**Table of substitution energy, distance to the site's neighbours and change in volume per atom, point defects in crystals that contain nickel**

This entry records calculated substitution energy, distance to the site's neighbours and change in volume per atom for 8 point defects in crystals that contain nickel. All values were obtained with PET-OMat-S as implemented in UPET 0.3.1.

```
crystal   crystal structure                      defect  substitution energy (eV)  mean distance to neighbours (Å)  change in volume (%)
CoNi3Si8               Pmmm  Zn-doped, cell of 24 atoms                       3.0                            2.472                  3.44
FeNi3            Cu3Au type  Bi-doped, cell of 32 atoms                       2.2                            2.643                  3.69
InNi6As              P4/mmm  Hg-doped, cell of 32 atoms                       1.1                            2.658                  0.25
Co3NiSi8               Pmmm  As-doped, cell of 24 atoms                       0.8                            2.352                  1.46
NiSi                   Pmmn  Ge-doped, cell of 32 atoms                       0.6                            2.427                  0.94
NbAl5Ni2             I4/mmm  Co-doped, cell of 32 atoms                       0.2                            2.584                 -0.12
Co2NiS4            I4_1/amd  Mg-doped, cell of 28 atoms                      -0.1                            2.478                  3.05
NiSi2              fluorite  Co-doped, cell of 24 atoms                      -0.6                            2.318                 -0.98
```

A higher substitution energy generally goes together with a larger change in volume per atom in this table. Comparing Hg-doped InNi6As with Mg-doped Co2NiS4 gives a counterexample. The substitution energy is higher for Hg-doped InNi6As (1.1 eV against -0.1 eV), while the change in volume per atom is smaller (0.25 % against 3.05 %).

Bi-doped FeNi3 shows the largest change in volume per atom, 3.69 %, whereas Co-doped NiSi2 shows the smallest, -0.98 %. The 3 crystals that contain cobalt have a mean change in volume per atom of 2.65 %, the remaining ones a mean of 0.76 %. Only neutral defects are considered, and the pure elements serve as the reservoir for the atoms exchanged.